Calculated distance to the site's neighbours and change in volume per atom for point defects in crystals that contain silicon

The table lists 13 point defects in crystals that contain silicon with their distance to the site's neighbours and change in volume per atom. I calculated all values with PET-OMat-S in UPET.

\begin{tabular}{lrrrr}
\hline
crystal & crystal structure & defect & mean distance to neighbours (Å) & change in volume (\%) \\
\hline
NaGaSi2O6 & C2/c & Zn-doped, cell of 40 atoms & 2.1313 & 1.5 \\
Si3SnC4 & Amm2 & B-doped, cell of 32 atoms & 2.0199 & 1.0 \\
TiNiSi2 & P4/mmm & Ta-doped, cell of 32 atoms & 2.6664 & 0.8 \\
SiGe5C6 & P31m & 6.67\% Al & 2.0078 & 0.3 \\
Zr2TiPtSi4 & Pm & 25\% Zn & 2.6798 & 0.4 \\
ZrSiO4 & I4\_1/amd & B-doped, cell of 48 atoms & 1.5123 & -1.3 \\
PtSi & Pnma & 6.25\% Cu & 2.6487 & -0.5 \\
Si3Sn & P-4m2 & 25\% Bi & 2.6970 & 1.6 \\
WMoSi4 & Imma & 16.7\% Mn & 2.5836 & -1.1 \\
Co3Ni2Si10 & C2/m & Fe-doped, cell of 30 atoms & 2.3086 & -0.1 \\
NbSi2 & P6\_422 & Ge-doped, cell of 27 atoms & 2.8919 & 0.6 \\
Sc2Si2O7 & C2/m & 16.7\% Pb & 2.4429 & 3.0 \\
SiO2 & C2/c & 4.17\% N & 1.6626 & 3.5 \\
\hline
\end{tabular}

In this table, the change in volume per atom and the distance to the site's neighbours show no clear relation. For change in volume per atom, the range runs from -1.3 % for B-doped ZrSiO4 up to 3.5 % for SiO2 with 4.17% N.